For 20 crystals that contain tellurium, the effective hole mass and minimum direct gap were computed with PBEsol using GPAW 26.7.0, and the results are given in the table. The chemical formula fixes the mean atomic mass, so this quantity requires no calculation.

```json
[
  {"crystal": "Ga2TeSe2 (P1)", "hole mass (mₑ)": 0.264, "mean atomic mass (u)": 85, "minimum direct gap (eV)": 1.06},
  {"crystal": "Zn4Te3Se (I-42m)", "hole mass (mₑ)": 0.191, "mean atomic mass (u)": 90, "minimum direct gap (eV)": 1.16},
  {"crystal": "AlInCdTe4 (I-4)", "hole mass (mₑ)": 0.225, "mean atomic mass (u)": 109, "minimum direct gap (eV)": 1.20},
  {"crystal": "MgBe3Te4 (P-43m)", "hole mass (mₑ)": 0.319, "mean atomic mass (u)": 70, "minimum direct gap (eV)": 2.18},
  {"crystal": "MgCd3TeSe3 (P3m1)", "hole mass (mₑ)": 0.299, "mean atomic mass (u)": 91, "minimum direct gap (eV)": 0.61},
  {"crystal": "SnPbTeS (R3m)", "hole mass (mₑ)": 0.302, "mean atomic mass (u)": 121, "minimum direct gap (eV)": 0.99},
  {"crystal": "ZnAg2SiTe4 (I-4)", "hole mass (mₑ)": 0.155, "mean atomic mass (u)": 102, "minimum direct gap (eV)": 0.58},
  {"crystal": "Bi2TeO6 (Cmce)", "hole mass (mₑ)": 2.497, "mean atomic mass (u)": 71, "minimum direct gap (eV)": 1.33},
  {"crystal": "Zn2CdHgTe4 (P3m1)", "hole mass (mₑ)": 0.106, "mean atomic mass (u)": 119, "minimum direct gap (eV)": 0.33},
  {"crystal": "K3TeF (Pm-3m)", "hole mass (mₑ)": 0.656, "mean atomic mass (u)": 53, "minimum direct gap (eV)": 2.48},
  {"crystal": "CdSnTeS (P3m1)", "hole mass (mₑ)": 0.356, "mean atomic mass (u)": 98, "minimum direct gap (eV)": 0.83},
  {"crystal": "LiAlCd2Te4 (I-42m)", "hole mass (mₑ)": 0.308, "mean atomic mass (u)": 96, "minimum direct gap (eV)": 1.56},
  {"crystal": "MgPb2TeSe2 (P-3m1)", "hole mass (mₑ)": 0.217, "mean atomic mass (u)": 121, "minimum direct gap (eV)": 0.70},
  {"crystal": "Li2AlGaTe4 (Pc)", "hole mass (mₑ)": 0.369, "mean atomic mass (u)": 78, "minimum direct gap (eV)": 1.82},
  {"crystal": "Zn2BeHgTe4 (C2)", "hole mass (mₑ)": 0.193, "mean atomic mass (u)": 106, "minimum direct gap (eV)": 0.97},
  {"crystal": "Mg5Te4Se (I-4)", "hole mass (mₑ)": 0.441, "mean atomic mass (u)": 71, "minimum direct gap (eV)": 2.30},
  {"crystal": "TaAg3Te2Se2 (Cmm2)", "hole mass (mₑ)": 0.448, "mean atomic mass (u)": 115, "minimum direct gap (eV)": 1.76},
  {"crystal": "ZnCd2Te3 (Cmc2_1)", "hole mass (mₑ)": 0.178, "mean atomic mass (u)": 112, "minimum direct gap (eV)": 0.78},
  {"crystal": "ZnCd3Te2Se2 (Pm)", "hole mass (mₑ)": 0.155, "mean atomic mass (u)": 102, "minimum direct gap (eV)": 0.38},
  {"crystal": "BeCd4Te3Se2 (Cm)", "hole mass (mₑ)": 0.203, "mean atomic mass (u)": 100, "minimum direct gap (eV)": 0.64}
]
```

Crystals with a larger minimum direct gap generally have a larger effective hole mass as well. Compared with MgCd3TeSe3, Zn4Te3Se has a larger minimum direct gap (1.16 eV versus 0.61 eV) but a smaller effective hole mass (0.191 mₑ versus 0.299 mₑ), contrary to the general pattern. A further exception is AlInCdTe4, whose minimum direct gap of 1.20 eV is larger than the 0.83 eV of CdSnTeS, yet whose effective hole mass of 0.225 mₑ is smaller than that of CdSnTeS (0.356 mₑ).